Point defects in crystals that contain indium and their change in volume per atom and distance to the site's neighbours

I ran PET-OMAD-S calculations in UPET for 18 point defects in crystals that contain indium. The table gives their change in volume per atom and distance to the site's neighbours.

```
crystal,crystal structure,defect,change in volume (%),mean distance to neighbours (Å)
InSb,Cmcm,"Ti-doped, cell of 24 atoms",-2.28,3.076
Sc3Ga2InN6,Cm,"Si-doped, cell of 24 atoms",-1.83,2.018
InTl,R-3m,12.5% Cd,-1.59,3.326
InCuTe2,I-42d,"Si-doped, cell of 32 atoms",-1.36,2.633
InBi,P4/nmm,"12.5% Sn, +0.5% biaxial strain in the (001) plane",-1.34,3.174
In3AsP2,I4/mmm,"Zn-doped, cell of 30 atoms",-1.10,2.643
CaIn2Si2,P4mm,25% Pb,-0.90,3.303
Zr2InN,P6_3/mmc,"Zn-doped, cell of 32 atoms",-0.86,3.151
InAuTe2,P3m1,"Cd-doped, cell of 36 atoms",-0.55,2.850
GaInAsN,P3m1,25% S,-0.49,2.500
Y3Sc2InN6,Pmm2,8.33% O,-0.41,2.392
LiInO,P4/mmm,"Cd-doped, −1.5% biaxial strain in the (001) plane, cell of 24 atoms",-0.09,2.304
InP,zinc blende,3.7% Sn,0.07,2.537
Mg5In,P-62m,"Sn-doped, cell of 36 atoms",0.23,3.163
In3SbAs2,Pm,"Te-doped, cell of 24 atoms",0.59,2.894
InCuO2,P6_3/mmc,"25% Sn, −3.6% biaxial strain in the (0001) plane",0.80,2.186
InCuSe2,I-42d,"25% Sn, +1.5% biaxial strain in the (001) plane",1.33,2.718
LiInSn,half-Heusler,"Pb-doped, cell of 24 atoms",1.66,2.987
```

InTl with 12.5% Cd has the largest distance to the site's neighbours in the table, at 3.326 Å. Si-doped Sc3Ga2InN6 has the smallest, at 2.018 Å. In this set, the change in volume per atom doesn't follow the distance to the site's neighbours in any clear direction.